Below are 12 films that contain niobium with their density of states near the Fermi level and work function. The values come from r2SCAN calculations in the unnamed code. The geometries used here come from relaxations with PBE.

```
crystal	crystal structure	film	DOS within 0.2 eV of the Fermi level (states/eV per atom)	work function (eV)
TiNb4N5(110)	I4/mmm	8.8 Å	0.4	2.9
SrNb2PbO6(100)	I-42m	8.6 Å	0.2	3.3
HfNbCN(11-20)	R3m	6.4 Å	0.4	3.5
Zr2NbMoC4(010)	C2/m	4.8 Å	0.4	3.6
HfNb2VC4(11-20)	R3m	7.9 Å	0.4	3.7
HfNbW2C3(11-20)	R3m	6.3 Å	0.5	3.8
Nb2V2CN3(010)	Cm	6.1 Å	0.5	3.8
ZrNbN2(11-20)	P-6m2	9.2 Å	0.5	3.9
Nb2CN(100)	Imm2	4.5 Å	0.7	3.9
Nb4PC2S(11-20)	P-6m2	5.0 Å	0.5	4.0
Nb2WCN2(11-20)	P3m1	4.4 Å	0.7	4.0
ZrHf2NbSi4(010)	–	11 Å, Nb at the surface	0.6	4.3
```

On the whole, the work function is larger where the density of states near the Fermi level is higher. The tendency does not hold for Nb2CN(100) and Nb4PC2S(11-20). Although Nb2CN(100) has the higher density of states near the Fermi level of the two (0.7 states/eV per atom, 0.5 states/eV per atom), its work function of 3.9 eV is smaller than the 4.0 eV of Nb4PC2S(11-20). Of all the entries, ZrHf2NbSi4(010) has the largest work function, at 4.3 eV. The smallest is that of TiNb4N5(110), at 2.9 eV.